# Computed density of states near the Fermi level and Fermi velocity of crystals of space group P4/mmm

Listed here are 13 crystals of space group P4/mmm together with their density of states near the Fermi level and Fermi velocity, each obtained from a PBE calculation in GPAW 26.7.0.

```
crystal   DOS within 0.2 eV of the Fermi level (states/eV per atom)  mean Fermi velocity (×10⁵ m/s)
AlPt                                                          0.352                           8.657
GaInTeSe                                                      0.368                           8.498
IrW                                                           0.443                           7.744
Zn2NiPd                                                       0.423                           5.732
HfCrN2                                                        0.354                           5.691
Pb2SbF                                                        0.303                           5.213
TiMoN2                                                        0.602                           5.201
MgNbC2                                                        0.486                           4.634
TiRu2W                                                        0.745                           4.361
Al2FeRu                                                       0.928                           3.466
TaCrC2                                                        0.507                           3.368
La2GaCu                                                       0.935                           3.134
LiHF2                                                         0.713                           1.726
```

Of the crystals in the table, La2GaCu has the highest density of states near the Fermi level, at 0.935 states/eV per atom, and Pb2SbF has the lowest, at 0.303 states/eV per atom. As a rule, though with exceptions, a crystal whose Fermi velocity is higher has a lower density of states near the Fermi level. Compare GaInTeSe with Pb2SbF. The former has the higher Fermi velocity, 8.498 ×10⁵ m/s against 5.213 ×10⁵ m/s, but its density of states near the Fermi level is higher, 0.368 states/eV per atom against 0.303 states/eV per atom. With a Fermi velocity of 5.213 ×10⁵ m/s for Pb2SbF and 5.201 ×10⁵ m/s for TiMoN2, the two are close in this respect, whereas the density of states near the Fermi level is 0.303 states/eV per atom for Pb2SbF and 0.602 states/eV per atom for TiMoN2.